Values of volume per atom, elastic constant C33 and transverse speed of sound for crystals that contain germanium

Each row holds one of 9 crystals that contain germanium. The columns give volume per atom, elastic constant C33 and transverse speed of sound. The values come from calculations with MACE-MPA-0 in MACE.

```
crystal,volume per atom (Å³),C33 (GPa),transverse speed of sound (km/s)
ScTaGe2O8 (I-4),10.34,259.32,3.4
Ru2SiGe (P4/mmm),13.21,465.35,3.2
BeGeAsP (R3m),18.90,172.62,3.1
ThGeO4 (I4_1/amd),14.64,331.60,2.8
WMoGeC (P3m1),12.79,362.27,2.6
SiGe7Sn2 (R3m),25.27,117.34,2.4
PdPt5Si5Ge (Pmm2),14.68,388.46,2.3
Pd2SiGe (Pmm2),14.98,259.46,2.2
GeTe (R3m),28.59,32.19,1.6
```

Of the crystals in the table, Ru2SiGe has the highest elastic constant C33, at 465.35 GPa. The lowest elastic constant C33 belongs to GeTe, at 32.19 GPa. Where the elastic constant C33 is higher, the volume per atom is usually smaller. One exception is PdPt5Si5Ge. Its elastic constant C33 of 388.46 GPa exceeds the 259.32 GPa of ScTaGe2O8. Its volume per atom, 14.68 Å³, is nevertheless larger than the 10.34 Å³ of ScTaGe2O8. These results say nothing about whether each crystal can be synthesized. Some of the crystals exist only on paper.